Computed volume per atom and maximum zone-centre phonon frequency without LO shift, crystals that contain phosphorus

SIESTA 5.4.2 was used with LDA to calculate the volume per atom and maximum zone-centre phonon frequency without LO shift of the 16 crystals that contain phosphorus tabulated below.

```
crystal	structure	volume per atom (Å³)	max. phonon at Γ, no LO shift (cm⁻¹)
In2AsP	P-4m2	26.45	306.56
InP	zinc blende	25.11	307.69
Ga4Sb3P	P-43m	25.84	317.82
SbAsP2	P1	21.50	331.25
WPCl	P-6m2	16.38	350.97
TaP	WC type	15.18	371.78
InCuPI	I2_12_12_1	25.80	376.83
Zn2PBr	R3m	22.17	378.63
AlInAsP	Pmm2	23.66	412.62
Al2SbP	R3m	24.25	422.76
PdP2	C2/c	16.14	472.59
Li3P	P6/mmm	19.06	563.51
Mg3PH3	Pm-3m	15.44	628.71
AlBPN	P-6m2	13.88	1054.29
SnPN3	Amm2	13.67	1072.53
AlB2PN2	Cm	11.96	1404.88
```

The largest volume per atom in the table belongs to In2AsP (26.45 Å³), and the smallest to AlB2PN2 (11.96 Å³). As a rule, though not without exception, a larger volume per atom is accompanied by a lower maximum zone-centre phonon frequency without LO shift in this set. Al2SbP and WPCl go against this tendency. The volume per atom of Al2SbP is larger (24.25 Å³ compared with 16.38 Å³), but its maximum zone-centre phonon frequency without LO shift, at 422.76 cm⁻¹, is higher than the 350.97 cm⁻¹ of WPCl.

Volumes from LDA tend to be slightly too small, which makes the densities slightly too high.